Each row is one of 6 crystals of three elements, and the columns give its elastic constant C33, band gap and formation energy as calculated with PBE+D3(BJ) using GPAW 26.7.0.

| crystal | structure | C33 (GPa) | band gap (eV) | formation energy (eV/atom) |
|---|---|---|---|---|
| Ge2P2Te | P-3m1 | 87.80 | 0.0 | 0.0969 |
| MoAsBr | R3m | 69.72 | 0.4 | -0.2614 |
| Si4GeC7 | P-6 | 36.67 | 0.3 | 0.4407 |
| ZnGeBr6 | R3 | 22.42 | 1.3 | -0.8248 |
| LiAlI4 | P-4m2 | 21.44 | 0.2 | -0.8922 |
| TiPbBr6 | R3 | 20.04 | 1.4 | -1.2918 |

Ge2P2Te has the highest elastic constant C33, 87.80 GPa, and TiPbBr6 the lowest, 20.04 GPa. Where the elastic constant C33 is higher, the formation energy is usually higher too. An exception is Ge2P2Te: its elastic constant C33 is higher than that of Si4GeC7 (87.80 GPa against 36.67 GPa), yet its formation energy is lower (0.0969 eV/atom against 0.4407 eV/atom).